Elastic constant C44, elastic constant C12 and lattice parameter a of crystals of space group R3m that contain nitrogen from calculation

This table gives the elastic constant C44, elastic constant C12 and lattice parameter a of 7 crystals of space group R3m that contain nitrogen. Every value was computed with r2SCAN using the unnamed plane-wave code.

```
crystal	C44 (GPa)	C12 (GPa)	a (Å)
ZnGeN2	73.0	116.5	3.1794
ZnAlSeN	42.3	64.1	3.4342
ZnSiN2	81.0	122.0	3.0527
Al2PN	57.7	68.2	3.4614
TaMoN	45.5	263.5	2.9329
NbRuCN	34.2	218.8	3.1638
TiMoN	17.8	129.5	2.9675
```

At 263.5 GPa, the elastic constant C12 of TaMoN is the highest listed. ZnAlSeN sits at the other end with 64.1 GPa. As a rule, though not always, the entries with a higher elastic constant C12 show a smaller lattice parameter a. Al2PN and ZnAlSeN run against this tendency: Al2PN has the higher elastic constant C12 of the two (68.2 GPa against 64.1 GPa), yet its lattice parameter a is larger (3.4614 Å against 3.4342 Å). Averaged over the 3 crystals that contain zinc, the elastic constant C12 is 100.9 GPa. For the rest, it is 170.0 GPa.